Calculations with LDA, run in FLEUR MaX-R8.1, supplied the densities of states near the Fermi level of the 14 crystals that contain selenium collected in the table below. The crystal structures used here had previously been brought to equilibrium with PBE+D3(BJ). One column stands apart: the mean atomic mass is read off the formula, not obtained from the calculations.

| crystal | structure | DOS within 0.2 eV of the Fermi level (states/eV per atom) | mean atomic mass (u) |
|---|---|---|---|
| Nb2SeO3 | P3m1 | 1.012 | 52.1 |
| Nb2SeS3 | P3m1 | 0.887 | 60.2 |
| NbSe2 | R3m | 0.874 | 83.6 |
| ReTeSe | R3m | 0.771 | 130.9 |
| VReSe2S2 | P3m1 | 0.737 | 76.5 |
| NbWTeSe3 | P3m1 | 0.687 | 106.9 |
| TiTaSe2S2 | P-6m2 | 0.511 | 75.1 |
| NbMoSe2S2 | P3m1 | 0.475 | 68.5 |
| NbMoSe4 | P-6m2 | 0.471 | 84.1 |
| NbMoSeS3 | P3m1 | 0.452 | 60.7 |
| TaMoSe2S2 | P3m1 | 0.439 | 83.2 |
| TiMoSe2S2 | P-6m2 | 0.239 | 61.0 |
| GeSeS | P-3m1 | 0.225 | 61.2 |
| Hf2TeSeS2 | P3m1 | 0.198 | 104.6 |

The mean atomic mass and the density of states near the Fermi level show no clear connection in this table. Averaged over the 9 crystals that contain sulfur, the density of states near the Fermi level comes to 0.463 states/eV per atom. The remaining crystals average 0.763 states/eV per atom.